**Crystals with the Heusler structure, with density and lattice parameter a**

We calculated the density and lattice parameter a of 17 crystals with the Heusler structure with WC, using SIESTA. The table collects the results.

| crystal | density (g/cm³) | a (Å) |
|---|---|---|
| CuAu2Bi | 14.75 | 6.6952 |
| CuHg2Bi | 13.15 | 6.9821 |
| AuPd2Ge | 12.80 | 6.3021 |
| Cu2AuSn | 11.85 | 6.2840 |
| MnTlNi2 | 11.38 | 6.0352 |
| HfZnCu2 | 11.03 | 6.0682 |
| LiHg2Bi | 11.01 | 7.1943 |
| Cu2PdSn | 10.01 | 6.1601 |
| Cu2AgSn | 9.54 | 6.2670 |
| CoCu2Sn | 9.48 | 5.9773 |
| V2RuMo | 9.09 | 6.0220 |
| MnInNi2 | 8.96 | 5.9703 |
| ZrZnCu2 | 8.29 | 6.1027 |
| LiIn2Pd | 8.04 | 6.5668 |
| AlGaNi2 | 7.46 | 5.7550 |
| Al2NiRu | 7.04 | 5.8636 |
| TiAlNi2 | 6.40 | 5.8435 |

Crystals with a larger lattice parameter a mostly have a higher density too. Compare LiIn2Pd and MnTlNi2. The lattice parameter a of LiIn2Pd is larger, 6.5668 Å against 6.0352 Å, but its density is lower: 8.04 g/cm³ against 11.38 g/cm³. The lattice parameter a ranges from 5.7550 Å for AlGaNi2 up to 7.1943 Å for LiHg2Bi. Averaged over the 3 crystals that contain bismuth, the lattice parameter a is 6.9572 Å. Over the remaining ones it is 6.0870 Å.